Table of crystals that contain tin with Debye temperature, Poisson's ratio, formation energy and longitudinal speed of sound

We calculated the Debye temperature, Poisson's ratio, formation energy and longitudinal speed of sound of 10 crystals that contain tin. The method was SevenNet-l3i5. The calculations ran in SevenNet 0.13.0.

```json
[
  {"crystal": "Ba2TiSnO6", "structure": "Fm-3m", "elastic Debye temperature (K)": 521, "Poisson's ratio": 0.24, "formation energy (eV/atom)": -2.65, "longitudinal speed of sound (km/s)": 6.519},
  {"crystal": "TiSnPb2O6", "structure": "Pmm2", "elastic Debye temperature (K)": 247, "Poisson's ratio": 0.32, "formation energy (eV/atom)": -1.84, "longitudinal speed of sound (km/s)": 3.578},
  {"crystal": "ZnSnO3", "structure": "R32", "elastic Debye temperature (K)": 402, "Poisson's ratio": 0.35, "formation energy (eV/atom)": -1.50, "longitudinal speed of sound (km/s)": 5.776},
  {"crystal": "Sn4Se5S3", "structure": "Cm", "elastic Debye temperature (K)": 193, "Poisson's ratio": 0.28, "formation energy (eV/atom)": -0.34, "longitudinal speed of sound (km/s)": 3.178},
  {"crystal": "Sn4TeS7", "structure": "R3m", "elastic Debye temperature (K)": 213, "Poisson's ratio": 0.29, "formation energy (eV/atom)": -0.33, "longitudinal speed of sound (km/s)": 3.474},
  {"crystal": "Sn2TeS", "structure": "P4/mmm", "elastic Debye temperature (K)": 207, "Poisson's ratio": 0.31, "formation energy (eV/atom)": -0.28, "longitudinal speed of sound (km/s)": 3.608},
  {"crystal": "Ni2CuSn3", "structure": "R-3c", "elastic Debye temperature (K)": 199, "Poisson's ratio": 0.41, "formation energy (eV/atom)": -0.16, "longitudinal speed of sound (km/s)": 3.862},
  {"crystal": "SnTe2", "structure": "Fd-3m", "elastic Debye temperature (K)": 104, "Poisson's ratio": 0.34, "formation energy (eV/atom)": -0.08, "longitudinal speed of sound (km/s)": 2.077},
  {"crystal": "Cu9Ag3Sn4", "structure": "Pm", "elastic Debye temperature (K)": 185, "Poisson's ratio": 0.42, "formation energy (eV/atom)": 0.03, "longitudinal speed of sound (km/s)": 3.661},
  {"crystal": "Co3Cu3Sn2", "structure": "Amm2", "elastic Debye temperature (K)": 258, "Poisson's ratio": 0.39, "formation energy (eV/atom)": 0.04, "longitudinal speed of sound (km/s)": 4.332}
]
```

The Poisson's ratio and the formation energy tend to rise together. There may be exceptions. Not every pair follows the trend. For ZnSnO3, the Poisson's ratio is 0.35 and the formation energy is -1.50 eV/atom. For Sn2TeS, they are 0.31 and -0.28 eV/atom. So ZnSnO3 has the higher Poisson's ratio but the lower formation energy.

Take the 3 crystals that contain oxygen. Their formation energies average -2.00 eV/atom. The remaining crystals average -0.16 eV/atom. The highest formation energy in the table belongs to Co3Cu3Sn2, at 0.04 eV/atom. The lowest belongs to Ba2TiSnO6, at -2.65 eV/atom.